The following values of elastic constant C11, elastic constant C12 and degree of spin polarisation near the Fermi level were calculated for 18 crystals with the Heusler structure with PBEsol, using VASP.

| crystal | C11 (GPa) | C12 (GPa) | degree of spin polarisation (%) |
|---|---|---|---|
| Ti2VPt | 290 | 129 | 59 |
| Ta2CoMo | 371 | 167 | 37 |
| CrBe2Co | 212 | 147 | 27 |
| MnRh2Si | 248 | 232 | 4 |
| Co2NiGe | 213 | 220 | 57 |
| ZrGaCo2 | 263 | 144 | 61 |
| TiTaFe2 | 342 | 166 | 63 |
| VFe2Sn | 211 | 218 | 76 |
| Fe2CoRh | 265 | 183 | 71 |
| HfVFe2 | 314 | 146 | 60 |
| TiMnRh2 | 281 | 170 | 18 |
| CrGaCo2 | 273 | 206 | 95 |
| MnCoSn2 | 91 | 85 | 56 |
| Zn2RhRu | 243 | 185 | 38 |
| HfVMn2 | 385 | 110 | 21 |
| AlCo2Ru | 270 | 190 | 23 |
| MnNi2Si | 201 | 203 | 31 |
| NiAg2Ru | 161 | 174 | 46 |

The degree of spin polarisation near the Fermi level ranges from 4 % for MnRh2Si to 95 % for CrGaCo2. Within this set, the elastic constant C11 does not follow the degree of spin polarisation near the Fermi level in any clear way.

Co2NiGe and MnCoSn2 match closely in degree of spin polarisation near the Fermi level (57 %, 56 %) but not in elastic constant C11 (213 GPa, 91 GPa). Averaged over the 5 crystals that contain manganese, the degree of spin polarisation near the Fermi level is 26 %, against 55 % for the rest.